Calculations with PBEsol in the unnamed plane-wave code supply the density and band gap of the 15 crystals of space group P-1 that contain oxygen shown below.

```
crystal,density (g/cm³),band gap (eV)
Al2SiO5,3.6,5.547
Zn2PHO5,4.2,3.354
NbAlO4,4.2,2.732
LiGaMo2O8,4.2,3.400
LuV4AgO12,4.3,1.451
LuNb4AgO12,4.5,2.295
Na2LiNi3O6,4.8,0.000
V5O9,4.8,0.000
LuAgAs4O12,5.1,0.590
HfTi2VO8,5.9,0.000
CuPbAsO4,6.4,1.882
Sr3Cu2PbO6,6.7,0.000
TaNb2WO8,8.2,0.000
LuTa4AgO12,8.2,2.412
CrCoPt2O4,11.2,0.000
```

In general, a larger band gap is accompanied by a lower density, though the relation is not strict. An exception is found in LuTa4AgO12 and Na2LiNi3O6. The band gap of LuTa4AgO12 is larger (2.412 eV against 0.000 eV), but its density, at 8.2 g/cm³, is higher than that of Na2LiNi3O6, at 4.8 g/cm³. Down one group of the periodic table, with all other elements unchanged, the band gap rises steadily: LuV4AgO12 1.451 eV, LuNb4AgO12 2.295 eV, LuTa4AgO12 2.412 eV.